## Crystals that contain platinum: maximum atomic spin moments

With vdW-DF2 in SIESTA, we calculate the maximum atomic spin moments of 8 crystals that contain platinum and list them below. All structures here are relaxed beforehand with PBE. The column of mean atomic mass needs no calculation. We read it off the formula.

| crystal | max. spin moment of an atom (μB) | mean atomic mass (u) |
|---|---|---|
| Co2Ni6Pd3Pt (Pmm2) | 1.88 | 82.0 |
| Al3CoPtRu (P4mm) | 0.40 | 72.7 |
| MnPt3 (Cu3Au type) | 3.92 | 160.0 |
| Al3CoPtRh (P4mm) | 0.74 | 73.0 |
| Fe3Co2Pt (P-3m1) | 2.87 | 80.1 |
| Mn2Ni6Pd3Pt (Pmm2) | 3.68 | 81.4 |
| FePt (P4/mmm) | 2.96 | 125.5 |
| VPtSi (half-Heusler) | 1.05 | 91.4 |

MnPt3 has the largest maximum atomic spin moment in the table, 3.92 μB, and Al3CoPtRu has the smallest maximum atomic spin moment, 0.40 μB. Where the mean atomic mass is higher, the maximum atomic spin moment tends to be larger too. The tendency fails for VPtSi against Fe3Co2Pt: the mean atomic mass of VPtSi is higher (91.4 u versus 80.1 u), and still its maximum atomic spin moment is smaller (1.05 μB versus 2.87 μB). If we take the 4 crystals that contain cobalt, their maximum atomic spin moment averages 1.47 μB. The rest average 2.90 μB.